# Table of shear modulus and Debye temperature for crystals that contain tellurium

We calculated the shear modulus and Debye temperature of 18 crystals that contain tellurium with PET-OMAD-S, using UPET. The table collects the results.

```
crystal,structure,shear modulus (GPa),elastic Debye temperature (K)
WTeO6,P4/mmm,114.32,597.0
Sr4TeS3,Pm-3m,28.78,284.7
Zn2TeS,P-4m2,29.07,275.8
Zn3CdTeSe2S,Cm,23.23,239.9
Zn2TeSe,R-3m,26.51,239.8
MgTe2,Pa-3,23.85,227.1
Cd3TeSe2,P-3m1,24.47,213.3
Zn3SnTe4,P4/mmm,20.12,195.6
Sn6Te5Se,P2/m,21.67,194.2
CaPdTe,I4_1md,17.23,193.0
InTe,rock salt,17.02,170.3
Cd2TeSe,P-4m2,13.63,164.2
HgZnTe2,P-4m2,16.50,163.6
CdCu2SnTe4,Aem2,13.49,161.6
Cd3HgTeSe3,P3m1,13.65,159.5
HgSn2Pb3Te6,C2/m,18.26,159.2
Hg3Te2S,P3m1,12.74,135.6
Bi3Sb2Te5,R-3m,12.27,131.9
```

The shear modulus ranges from 12.27 GPa for Bi3Sb2Te5 up to 114.32 GPa for WTeO6. Crystals with a higher Debye temperature mostly have a higher shear modulus too.

HgSn2Pb3Te6 and Cd2TeSe are one counterexample. The Debye temperature of Cd2TeSe (164.2 K) is higher than that of HgSn2Pb3Te6 (159.2 K), but the shear modulus of Cd2TeSe (13.63 GPa) is lower than that of HgSn2Pb3Te6 (18.26 GPa). A further exception is Zn3CdTeSe2S compared with Cd3TeSe2. By Debye temperature, Zn3CdTeSe2S comes out ahead with 239.9 K against 213.3 K. Its shear modulus is nonetheless lower, 23.23 GPa against 24.47 GPa.